**Crystals of space group Pmm2: calculated effective electron masses**

The table lists the effective electron masses of 10 crystals of space group Pmm2, which we calculate with LAK in VASP. These calculations start from structures that we relax beforehand with PBE. We add the mean atomic mass from the formula. It is not a result of the calculations.

```
crystal       electron mass (mₑ)  mean atomic mass (u)
Al2In2Sb2AsP               0.107                 79.13
TiSnPb2O6                  0.799                 67.70
ScTaSn2O6                  0.375                 55.93
KLiTa2O6                   0.522                 50.39
BaSrTiSnO6                 0.616                 48.75
LiHf2AlO6                  0.500                 48.69
Al3Ga3AsP5                 0.356                 43.33
LiAlSn2O6                  0.266                 36.73
LiZr2AlO6                  0.554                 31.24
YScAl2N4                   0.401                 30.48
```

The mean atomic mass does not follow the effective electron mass in any clear way in this set. The effective electron mass ranges from 0.107 mₑ for Al2In2Sb2AsP to 0.799 mₑ for TiSnPb2O6.

Calculations like these cannot tell whether every listed crystal can be made, and some exist only on paper.